**Computed values of electron affinity, ionisation energy and minimum direct gap for films with (010) faces**

Calculations with PBE in VASP 6.6.1 give the electron affinity, ionisation energy and minimum direct gap listed below for 7 films with (010) faces. Before these calculations, the structures were relaxed with PBEsol.

| crystal | crystal structure | film | electron affinity (eV) | ionisation energy (eV) | minimum direct gap (eV) |
|---|---|---|---|---|---|
| AlBPN(010) | Cm | 7.7 Å | 4.084 | 4.49 | 0.54 |
| SiGe(010) | Cm | 5.9 Å, H-capped | 3.292 | 4.71 | 1.42 |
| Mg5Se2S3(010) | Cm | 4.1 Å | 3.219 | 6.58 | 3.36 |
| RbBSe3(010) | P2_1/c | 12.3 Å | 2.047 | 3.77 | 1.85 |
| SnPb2TeSe2(010) | Imm2 | 6.2 Å | 3.190 | 4.11 | 0.92 |
| ZrO2(010) | P2_1/c | 5.2 Å | 1.669 | 3.79 | 2.12 |
| Al5InAs6(010) | Cm | 6.1 Å | 5.003 | 5.30 | 0.42 |

The table shows a tendency for the electron affinity to be larger in crystals whose ionisation energy is higher. The tendency does not hold for every pair. For Mg5Se2S3(010), the ionisation energy is higher than for AlBPN(010) (6.58 eV and 4.49 eV), but the electron affinity is smaller (3.219 eV and 4.084 eV). The electron affinity is largest for Al5InAs6(010), at 5.003 eV, and smallest for ZrO2(010), at 1.669 eV.